Properties of crystals of space group R3m that contain phosphorus: lattice parameter a and density of states near the Fermi level

The table below lists the lattice parameter a and density of states near the Fermi level of 6 crystals of space group R3m that contain phosphorus, calculated with LAK in VASP 6.6.1. The chemical formula fixes the mean atomic mass, so this quantity requires no calculation.

```
crystal,a (Å),DOS within 0.2 eV of the Fermi level (states/eV per atom),mean atomic mass (u)
VWPC,3.126,0.5,69.4
ZrHf4PC4,3.370,0.1,88.4
HgRuP2,3.906,0.8,90.9
MgSiAsP,3.963,0.2,39.6
In2BiP,4.543,0.1,117.4
SnPbSbP,4.898,0.5,119.7
```

Of the crystals listed, SnPbSbP has the largest lattice parameter a, at 4.898 Å, and VWPC has the smallest, at 3.126 Å. As a rule, though with some exceptions, the lattice parameter a is larger for crystals whose mean atomic mass is higher. Against this tendency, the lattice parameter a of ZrHf4PC4 is smaller than that of MgSiAsP, 3.370 Å as opposed to 3.963 Å, even though ZrHf4PC4 has the higher mean atomic mass of the two (88.4 u as opposed to 39.6 u).